For each of 8 crystals that contain indium, the following table gives the Young's modulus and elastic constant C11 as calculated with PBEsol in VASP 6.6.1.

| crystal | structure | Young's modulus (GPa) | C11 (GPa) |
|---|---|---|---|
| InAgSe2 | P3m1 | 28 | 67.4 |
| LiInPtSn | F-43m | 62 | 110.8 |
| InPd2Sb | P-6m2 | 83 | 141.0 |
| Y2AlInN4 | P3m1 | 105 | 188.7 |
| InBP2 | P3m1 | 111 | 123.2 |
| Al2InAsN2 | I-4m2 | 128 | 168.9 |
| In2Ni6C | Fm-3m | 151 | 236.9 |
| Y2AlInN4 | R3m | 241 | 316.3 |

Crystals with a higher Young's modulus tend to have a higher elastic constant C11 as well. This does not hold for InBP2 compared with InPd2Sb. With a higher Young's modulus, 111 GPa versus 83 GPa, InBP2 nonetheless has a lower elastic constant C11, 123.2 GPa versus 141.0 GPa.

On average, crystals that contain aluminium (3 of them) show an elastic constant C11 of 224.6 GPa, and the others one of 135.9 GPa. Of all entries, InAgSe2 has the lowest elastic constant C11 at 67.4 GPa, whereas Y2AlInN4 (R3m) reaches 316.3 GPa, the highest elastic constant C11 listed.

These calculations do not establish that all of the crystals can be made, and some of them exist only on paper.